Results for films with (001) faces: ionisation energy, minimum direct gap, mean nearest-neighbour distance and surface energy

This table collects 8 films with (001) faces. Their ionisation energy, minimum direct gap, mean nearest-neighbour distance and surface energy were calculated with Quantum ESPRESSO 7.5 at the LDA level.

| crystal | crystal structure | film | ionisation energy (eV) | minimum direct gap (eV) | mean nearest-neighbour distance (Å) | surface energy (J/m²) |
|---|---|---|---|---|---|---|
| NaF(001) | rock salt | 9.0 Å | 7.184 | 6.0 | 2.2452 | 0.40 |
| LiF(001) | rock salt | 5.9 Å | 8.018 | 7.2 | 1.9331 | 0.49 |
| MgO(001) | rock salt | 8.3 Å | 5.533 | 3.7 | 2.0746 | 1.15 |
| Sc2AlN3(001) | Cmcm | 6.5 Å | 3.897 | 0.6 | 2.0577 | 1.38 |
| TaNO(001) | P2_1/c | 10.1 Å | 7.199 | 1.8 | 1.9593 | 2.17 |
| AlGaInN3(001) | P2_1 | 14.6 Å | 6.348 | 1.7 | 1.9013 | 2.21 |
| SiO2(001) | P4_12_12 | 6.8 Å | 8.171 | 3.7 | 1.5736 | 2.28 |
| AlGaO3(001) | C2/m | 11.0 Å | 7.105 | 1.7 | 1.8280 | 2.37 |

Looking at mean nearest-neighbour distance and surface energy side by side, most crystals with a larger mean nearest-neighbour distance show a lower surface energy. The trend does not hold for Sc2AlN3(001) and LiF(001). Sc2AlN3(001) has a larger mean nearest-neighbour distance than LiF(001) (2.0577 Å and 1.9331 Å). Its surface energy of 1.38 J/m² is still higher than the 0.49 J/m² of LiF(001). With a mean nearest-neighbour distance of 1.9331 Å for LiF(001) and 1.9593 Å for TaNO(001), the two are almost equal in mean nearest-neighbour distance. Their surface energy values, 0.49 J/m² and 2.17 J/m², are not. At the upper end of the mean nearest-neighbour distance range is NaF(001), with 2.2452 Å. At the lower end is SiO2(001), with 1.5736 Å.